In the following table, 10 crystals of four elements are compared by their band gaps. These values come from calculations with optPBE-vdW in VASP. Before these calculations, the crystal structures were relaxed with HSE06, which is another method. It should be said that the mean atomic mass is taken from the formula and not from the calculations.

```
crystal     structure  band gap (eV)  mean atomic mass (u)
BaAgSeF        P4/nmm            1.3                  85.8
InAgTeSe           P1            0.0                 107.3
ScInAg2S4      P222_1            1.3                  63.0
Zn4CdSe3S2        R3m            1.2                  67.5
ScInCu2S4      P222_1            1.0                  51.9
InAgTeSe           Pc            0.0                 107.3
Li2ScInS4      P222_1            2.7                  37.7
ZnCd4Te4Se      I-4m2            0.5                 110.4
Ga2In2Te5S         Cm            0.0                 103.9
ScInAu2S4      P222_1            1.3                  85.2
```

The 4 crystals that contain tellurium have a mean band gap of 0.1 eV, while the others have a mean band gap of 1.5 eV. When the crystals are compared, those with a higher mean atomic mass usually show a smaller band gap, though there may be exceptions. An exception is BaAgSeF: its mean atomic mass is higher than that of ScInCu2S4 (85.8 u against 51.9 u), yet its band gap is larger (1.3 eV against 1.0 eV). Another case that does not fit is the comparison of ZnCd4Te4Se with Ga2In2Te5S. Here ZnCd4Te4Se reaches a higher mean atomic mass of 110.4 u, compared with 103.9 u for Ga2In2Te5S, and yet its band gap of 0.5 eV is larger than the 0.0 eV of Ga2In2Te5S.